I ran optB88-vdW calculations in CP2K on 6 crystals that contain sulfur, and the table below collects their effective hole mass and band gap. The geometries come from an earlier relaxation with rev-vdW-DF2. The column for mean atomic mass is derived from each formula, not computed.

```
crystal	structure	hole mass (mₑ)	band gap (eV)	mean atomic mass (u)
ZrSn4Se2S8	P3m1	0.594	0.519	65.37
Sn2SeS3	P3m1	0.599	0.583	68.76
Zr2SeS3	P3m1	0.310	0.463	59.60
W2SeS3	Cm	0.735	0.971	90.47
W4SeS7	P3m1	0.912	0.827	86.56
W3MoSe7S	P3m1	1.008	0.855	102.69
```

I find the largest band gap for W2SeS3 (0.971 eV) and the smallest for Zr2SeS3 (0.463 eV). On the whole, the band gap follows the mean atomic mass: a higher mean atomic mass mostly comes with a larger band gap. W3MoSe7S and W2SeS3 do not fit the tendency. With 102.69 u against 90.47 u, W3MoSe7S has the higher mean atomic mass, while its band gap of 0.855 eV is smaller than the 0.971 eV of W2SeS3. For the 3 entries that contain tungsten, the mean band gap comes to 0.884 eV. For the others it is 0.522 eV.